Computed mean nearest-neighbour distance and bulk modulus for crystals of four elements

I calculated the mean nearest-neighbour distance and bulk modulus of 6 crystals of four elements with PBE+D3(BJ) in VASP 6.6.1 and list the results in the table below. Unlike the other columns, the mean atomic mass requires no calculation and is derived from the formula alone.

```
crystal      structure  mean nearest-neighbour distance (Å)  mean atomic mass (u)  bulk modulus (GPa)
Mo2TeSe2S          R3m                                2.522                  84.9                  56
GaIn3TeSe3          Pm                                2.617                  97.3                  27
HfPtSe2S2           Pm                                2.479                  99.3                  42
GaIn3Te2Se2       P3m1                                2.710                 103.4                  26
ZrHf3P4I4         P3m1                                2.676                 104.8                  33
BiPTe2S            R3m                                2.813                 105.4                  42
```

In terms of mean nearest-neighbour distance, BiPTe2S (2.813 Å) and HfPtSe2S2 (2.479 Å) mark the two ends of the set. In general, the mean nearest-neighbour distance is larger where the mean atomic mass is higher, although the trend is not strict. An exception is found for HfPtSe2S2 and Mo2TeSe2S: the mean atomic mass of HfPtSe2S2 is higher (99.3 u against 84.9 u), yet its mean nearest-neighbour distance is smaller (2.479 Å against 2.522 Å).